# Crystals of space group P6_3mc: densities of states near the Fermi level

For 10 crystals of space group P6_3mc, the densities of states near the Fermi level given here were calculated with PBE, using VASP 6.6.1. Before these calculations, the structures were relaxed with PBEsol. The mean atomic mass is included for comparison. It follows from the formula and was not calculated.

| crystal | DOS within 0.2 eV of the Fermi level (states/eV per atom) | mean atomic mass (u) |
|---|---|---|
| LuCdGe | 0.34 | 120.00 |
| LuPdGe | 0.53 | 118.01 |
| TaC | 0.35 | 96.48 |
| CrAlWC | 0.73 | 68.71 |
| TaCrAlC | 0.55 | 67.98 |
| TaSiC2 | 0.34 | 58.26 |
| CrAlMoC | 0.67 | 46.73 |
| NbCrAlC | 0.54 | 45.97 |
| MoSiC2 | 0.44 | 37.01 |
| Si2GeC | 0.21 | 35.20 |

At 0.73 states/eV per atom, the density of states near the Fermi level of CrAlWC is the highest listed here. The lowest value, 0.21 states/eV per atom, is that of Si2GeC. In this table, the mean atomic mass and the density of states near the Fermi level show no clear relation to each other. These results do not establish that every crystal listed can be made. Some of them are known only from calculations.